Results for films that contain tin: mean nearest-neighbour distance and surface energy

For 10 films that contain tin, the mean nearest-neighbour distance and surface energy were calculated with PET-OMAD-S, using UPET 0.3.1. The values are collected below.

```
crystal            crystal structure    film  mean nearest-neighbour distance (Å)  surface energy (J/m²)
Ge3Sn2Te4Se(010)                  Cm   8.5 Å                               2.7590                   0.29
BaSn3(0001)                 P6_3/mmc  10.8 Å                               3.1690                   0.36
CuSnO2(100)                   P4/nmm   3.8 Å                               1.9975                   0.41
Li2CdGe2Sn(11-20)                R3m   6.7 Å                               2.6755                   0.57
GeSn3C2(11-20)                  P3m1   3.8 Å                               2.1615                   0.81
TiSnO4(110)                   I4_1md   4.7 Å                               1.8784                   0.98
Si3Ge3SnC(010)                    Cm  11.4 Å                               2.1559                   1.07
GeSnO4(100)                     Cmmm  13.1 Å                               1.9085                   1.15
MgSnN2(11-20)                   P3m1   5.1 Å                               2.0044                   1.45
Si3SnC4(11-20)                  P3m1   4.8 Å                               1.8520                   2.26
```

On the whole, the mean nearest-neighbour distance falls as the surface energy rises: where the surface energy is higher, the mean nearest-neighbour distance tends to be smaller. Compare MgSnN2(11-20) and TiSnO4(110): the surface energy is 1.45 J/m² for MgSnN2(11-20) and 0.98 J/m² for TiSnO4(110), while the mean nearest-neighbour distance is 2.0044 Å and 1.8784 Å. So here the higher surface energy goes with the larger mean nearest-neighbour distance. Averaged over the 3 crystals that contain carbon, the surface energy is 1.38 J/m². Over the rest it is 0.74 J/m².